**Net spin moment per atom and Fermi velocity of crystals that contain silicon**

This entry lists 6 crystals that contain silicon together with their net spin moment per atom and Fermi velocity, which I obtained from TPSS calculations in VASP 6.6.1. I used structures relaxed with PBE as input for these calculations.

```
crystal            net moment per atom (μB)  mean Fermi velocity (×10⁵ m/s)
CrCo2Si (Heusler)                      1.00                           2.215
VCo2Si (Heusler)                       0.75                           2.243
V2SiN (P4/mmm)                         0.16                           3.147
Co2RuSi (Heusler)                      1.04                           3.484
FeCo2Si (Heusler)                      1.40                           3.621
MnCo2Si (Heusler)                      1.25                           5.143
```

In this set the Fermi velocity is lowest for CrCo2Si (2.215 ×10⁵ m/s) and highest for MnCo2Si (5.143 ×10⁵ m/s). I see the Fermi velocity and the net spin moment per atom rising together in most cases: a crystal with a higher Fermi velocity usually has a larger net spin moment per atom. Compare V2SiN with CrCo2Si: the first has the higher Fermi velocity (3.147 ×10⁵ m/s against 2.215 ×10⁵ m/s) and still the smaller net spin moment per atom (0.16 μB against 1.00 μB).